The density of states near the Fermi level and Fermi velocity below are computed values. We got them with MS2 in GPAW 26.7.0, for 10 crystals of two elements. We didn't relax the structures in this step. They'd been relaxed with r2SCAN+D3(BJ) before. The mean atomic mass is just the formula, worked out. No calculation needed.

```
crystal            DOS within 0.2 eV of the Fermi level (states/eV per atom)  mean Fermi velocity (×10⁵ m/s)  mean atomic mass (u)
TiSe2 (CdI2 type)                                                       0.22                           3.262                    69
HfTe2 (R-3m)                                                            0.24                           4.519                   145
GaS (NiAs type)                                                         0.29                           7.770                    51
CuTe (Pmmn)                                                             0.33                           7.588                    96
GaS (P6_3/mmc)                                                          0.35                           6.797                    51
HBr (rock salt)                                                         0.42                           3.770                    40
CuTe (NiAs type)                                                        0.46                           7.782                    96
CuTe (rock salt)                                                        0.49                           9.668                    96
TaS2 (R-3m)                                                             0.51                           5.249                    82
TaS2 (R3m)                                                              0.77                           2.597                    82
```

For the density of states near the Fermi level, the two ends are TaS2 (R3m) at 0.77 states/eV per atom and TiSe2 at 0.22 states/eV per atom. In this set of crystals, the density of states near the Fermi level and the Fermi velocity don't show a clear connection.